## Calculated minimum direct gap and effective electron mass for crystals that contain germanium

Using BLYP in SIESTA 5.4.2, we calculated the minimum direct gap and effective electron mass of 6 crystals that contain germanium, which the table below summarizes. The geometries entering these calculations had been relaxed with PBE. The column of mean atomic mass is determined by the formula, not by the calculations.

| crystal | mean atomic mass (u) | minimum direct gap (eV) | electron mass (mₑ) |
|---|---|---|---|
| Zr3Ge3N8 (R3) | 43 | 1.3 | 0.36 |
| Mg2TiGeO6 (R3) | 27 | 3.2 | 1.30 |
| Ge3N4 (P6_3/m) | 39 | 1.7 | 0.22 |
| Al2GeSnO6 (R3) | 34 | 2.0 | 0.73 |
| HfGe3F10 (Pmmm) | 42 | 3.1 | 0.56 |
| Lu2Ge2O5 (P-3m1) | 64 | 1.1 | 0.43 |

Values of the effective electron mass lie between 0.22 mₑ, for Ge3N4, and 1.30 mₑ, for Mg2TiGeO6. A larger minimum direct gap is, in most cases, accompanied by a larger effective electron mass. Ge3N4 departs from this trend. Its minimum direct gap is larger than that of Lu2Ge2O5 (1.7 eV against 1.1 eV), yet its effective electron mass is smaller (0.22 mₑ against 0.43 mₑ). Crystals that contain oxygen, 3 in number, have a mean effective electron mass of 0.82 mₑ, whereas the others have one of 0.38 mₑ.